Transverse speed of sound, Poisson's ratio and minimum optical phonon frequency in crystals that contain aluminium

This table holds transverse speed of sound, Poisson's ratio and minimum optical phonon frequency of 11 crystals that contain aluminium. Each value is a PET-OMat-S+D3(BJ) result from UPET 0.3.1.

<table>
<tr><th>crystal</th><th>structure</th><th>transverse speed of sound (km/s)</th><th>Poisson's ratio</th><th>min. optical phonon at Γ (cm⁻¹)</th></tr>
<tr><td>AlGa4Sb5</td><td>R3m</td><td>2.37</td><td>0.2496</td><td>32.00</td></tr>
<tr><td>AlGa2In2P5</td><td>R3m</td><td>3.09</td><td>0.2766</td><td>40.70</td></tr>
<tr><td>ZnAlCuSe3</td><td>Cm</td><td>2.32</td><td>0.3242</td><td>52.47</td></tr>
<tr><td>Al2Ga2BP5</td><td>R3m</td><td>4.01</td><td>0.2684</td><td>61.26</td></tr>
<tr><td>AlInAsN3</td><td>P2_1</td><td>3.20</td><td>0.3064</td><td>61.90</td></tr>
<tr><td>Al4GaAs5</td><td>Imm2</td><td>3.14</td><td>0.2666</td><td>66.24</td></tr>
<tr><td>AlGa3In4N8</td><td>Pm</td><td>3.45</td><td>0.2852</td><td>72.33</td></tr>
<tr><td>Al4B3P7</td><td>Cm</td><td>5.12</td><td>0.2417</td><td>104.18</td></tr>
<tr><td>Sc6AlInN8</td><td>Pmmm</td><td>5.39</td><td>0.2168</td><td>123.50</td></tr>
<tr><td>Al5AsP4</td><td>I-4</td><td>4.11</td><td>0.2736</td><td>133.65</td></tr>
<tr><td>YScAlN3</td><td>P3m1</td><td>4.90</td><td>0.2495</td><td>146.98</td></tr>
</table>

Of all entries, YScAlN3 shows the highest minimum optical phonon frequency (146.98 cm⁻¹) and AlGa4Sb5 the lowest (32.00 cm⁻¹). Sorting by transverse speed of sound brings out a trend. A higher transverse speed of sound generally means a higher minimum optical phonon frequency. The tendency does not always hold. For Al2Ga2BP5, the transverse speed of sound is higher than for Al4GaAs5 (4.01 km/s against 3.14 km/s), and still its minimum optical phonon frequency is lower (61.26 cm⁻¹ against 66.24 cm⁻¹). Averaged over the 5 crystals that contain gallium, the minimum optical phonon frequency comes to 54.51 cm⁻¹. Over the others it comes to 103.78 cm⁻¹.